In this table you will find 7 crystals of space group Amm2 that contain germanium. I computed their density and volume per atom with PBE, running the unnamed code.

| crystal | density (g/cm³) | volume per atom (Å³) |
|---|---|---|
| Si3Ge5 | 4.14 | 22.41 |
| ZrGe3O8 | 5.32 | 11.37 |
| SiGe4SnPb2 | 6.01 | 29.41 |
| Ti3Co2NiGe3 | 7.16 | 13.87 |
| WMoSi2Ge2 | 9.18 | 14.50 |
| W2Si3Ge | 10.29 | 14.10 |
| PtIr3Si2Ge2 | 13.67 | 14.78 |

The density ranges from 4.14 g/cm³ for Si3Ge5 up to 13.67 g/cm³ for PtIr3Si2Ge2. Here volume per atom and density do not follow each other in any obvious way. In these notes the density is always mean atomic mass divided by volume per atom, in u over Å³, times 1.6605 for g/cm³. I would single out WMoSi2Ge2 and PtIr3Si2Ge2: close in volume per atom (14.50 Å³, 14.78 Å³), clearly apart in density (9.18 g/cm³, 13.67 g/cm³). As a rule, PBE overestimates volumes a little, so the densities it gives are a little low.